We calculated the elastic constant C33 and formation energy of 9 crystals of 5 elements with MACE-MPA-0 in MACE 0.3.16, and the results are listed below. The mean atomic mass is not a result of the calculations. It follows directly from the formula.

| crystal | C33 (GPa) | formation energy (eV/atom) | mean atomic mass (u) |
|---|---|---|---|
| Zn4Hg4TeSe3S4 (P3m1) | 102.0 | -0.4219 | 97.29 |
| Al2GaSbAs2N2 (P3m1) | 104.4 | -0.1752 | 52.91 |
| ZrHfNbPb3O9 (P3m1) | 167.2 | -2.4793 | 75.21 |
| LaLuScAlO6 (R3) | 168.6 | -3.4362 | 48.18 |
| Lu4CoNiPt2Sb4 (R3m) | 175.1 | -0.9790 | 141.23 |
| LuScAlInO6 (R3) | 241.0 | -3.0353 | 45.77 |
| HfTa2NbAl2Co6 (P3m1) | 269.3 | -0.3704 | 86.74 |
| Y2Fe2Ni6CuPt (P-6m2) | 288.3 | -0.2980 | 75.02 |
| Ti4W3MoC4N4 (P3m1) | 520.8 | -0.6218 | 58.94 |

Knowing the elastic constant C33 of a crystal here tells you little about its mean atomic mass. No crystal here goes above the elastic constant C33 of Ti4W3MoC4N4, which is 520.8 GPa, or below that of Zn4Hg4TeSe3S4, which is 102.0 GPa.